### Calculated static permittivity, elastic constant C11 and electronic permittivity for crystals that contain aluminium

The following table gives the static permittivity, elastic constant C11 and electronic permittivity for 6 crystals that contain aluminium. These values come from PBEsol calculations carried out in the unnamed plane-wave code.

| crystal | structure | static relative permittivity | C11 (GPa) | electronic relative permittivity |
|---|---|---|---|---|
| Al4InN5 | R-3m | 23.0 | 514.0 | 6.0 |
| AlInP2 | R3m | 12.0 | 133.4 | 9.5 |
| Al2CS | R3m | 11.4 | 224.0 | 7.2 |
| Al2Ga3InN6 | P31m | 10.4 | 328.6 | 5.7 |
| AlGa5N6 | R3 | 10.1 | 349.3 | 5.6 |
| LiAl3As2Se2 | P-4m2 | 9.3 | 107.8 | 6.9 |

The elastic constant C11 mostly decreases as the electronic permittivity increases. Al4InN5 departs from this trend. Its electronic permittivity is higher than that of Al2Ga3InN6 (6.0 against 5.7), yet its elastic constant C11 is higher (514.0 GPa against 328.6 GPa). Separating the 3 crystals that contain nitrogen from the rest gives a mean elastic constant C11 of 397.3 GPa for this group and 155.1 GPa for the remainder.